### Volume per atom, basal-plane product of resistivity and mean free path and basal-plane Drude plasma energy of crystals that contain silver

Using PBEsol in GPAW 26.7.0, volume per atom, basal-plane product of resistivity and mean free path and basal-plane Drude plasma energy were calculated for 10 crystals that contain silver, and the table gives the results.

| crystal | structure | volume per atom (Å³) | basal-plane product of resistivity and mean free path (×10⁻¹⁶ Ω m²) | basal-plane Drude plasma energy (eV) |
|---|---|---|---|---|
| Al4Ag | I4/m | 16.420 | 8.01 | 9.0 |
| Ag3Sb | P-3m1 | 19.076 | 8.87 | 8.4 |
| AgAu2 | I4/mmm | 17.025 | 9.42 | 8.2 |
| AgAu2Sn | P-6m2 | 21.207 | 9.95 | 7.2 |
| Cu2AgPt | P4mm | 13.637 | 8.32 | 7.0 |
| AlAg | P-3m1 | 16.352 | 10.41 | 6.9 |
| NbAlCuAg | P4mm | 14.989 | 12.03 | 5.3 |
| TiAg | P4/nmm | 16.596 | 11.27 | 4.3 |
| TiAl2Ag | I-4m2 | 15.987 | 11.87 | 4.2 |
| TiAgRu2 | I-4m2 | 14.416 | 9.80 | 4.1 |

A tendency is clear: where the basal-plane Drude plasma energy is higher, the basal-plane product of resistivity and mean free path is mostly smaller. Compare NbAlCuAg with TiAgRu2: NbAlCuAg has the higher basal-plane Drude plasma energy, 5.3 eV against 4.1 eV, and still its basal-plane product of resistivity and mean free path (12.03 ×10⁻¹⁶ Ω m²) is larger than that of TiAgRu2 (9.80 ×10⁻¹⁶ Ω m²). AgAu2 and Cu2AgPt also go against the tendency. The basal-plane Drude plasma energy of AgAu2 is higher, 8.2 eV compared with 7.0 eV, but the basal-plane product of resistivity and mean free path of AgAu2 is larger, 9.42 ×10⁻¹⁶ Ω m² compared with 8.32 ×10⁻¹⁶ Ω m².